For 9 films with (11-20) faces, the table gives the surface energy and work function. These are calculated values, obtained with PBEsol in GPAW.

| crystal | crystal structure | film | surface energy (J/m²) | work function (eV) |
|---|---|---|---|---|
| Re(11-20) | hcp | 6.9 Å | 3.67 | 4.71 |
| VInC2(11-20) | R3m | 5.1 Å | 1.77 | 4.08 |
| CoCuSi4(11-20) | R-3m | 3.8 Å | 1.42 | 4.61 |
| Y(11-20) | hcp | 9.0 Å | 1.12 | 3.04 |
| SiGeC(11-20) | P3m1 | 8.3 Å | 1.11 | 4.58 |
| Cu2SnBi(11-20) | P-6m2 | 8.5 Å | 0.79 | 4.49 |
| Li4AlCu2Ag(11-20) | R-3m | 4.2 Å | 0.59 | 2.93 |
| Mg3Bi2(11-20) | P-3m1 | 9.3 Å | 0.52 | 4.10 |
| Ga2TeSe(11-20) | R-3m | 7.9 Å | 0.39 | 4.61 |

In this table, Re(11-20) has the highest surface energy, at 3.67 J/m², and Ga2TeSe(11-20) the lowest, at 0.39 J/m². Knowing the work function of a crystal here tells you little about its surface energy.